### Effective electron mass and mean nearest-neighbour distance of crystals that contain hafnium: calculated values

For each of 7 crystals that contain hafnium, the effective electron mass and mean nearest-neighbour distance were calculated with r2SCAN using VASP 6.6.1 and are given in the table below.

| crystal | structure | electron mass (mₑ) | mean nearest-neighbour distance (Å) |
|---|---|---|---|
| Sr2HfSnO6 | P4/mmm | 0.33 | 2.21 |
| SrCaHf2O6 | P4mm | 0.61 | 2.14 |
| HfTi2Pb3O9 | P4/mmm | 0.76 | 2.13 |
| BaHfAl2O6 | R32 | 0.60 | 1.99 |
| ZrHf2SiO8 | Pm | 0.75 | 1.95 |
| Sc2HfGeO7 | Cm | 1.75 | 1.88 |
| Hf3Si3N8 | R3 | 0.91 | 1.80 |

The mean nearest-neighbour distance and the effective electron mass tend to move in opposite directions. Where the mean nearest-neighbour distance is larger, the effective electron mass is mostly smaller. SrCaHf2O6 departs from the tendency relative to BaHfAl2O6: a larger mean nearest-neighbour distance (2.14 Å against 1.99 Å) with a larger effective electron mass (0.61 mₑ against 0.60 mₑ). Sr2HfSnO6 has the largest mean nearest-neighbour distance in the table, 2.21 Å, and Hf3Si3N8 the smallest, 1.80 Å.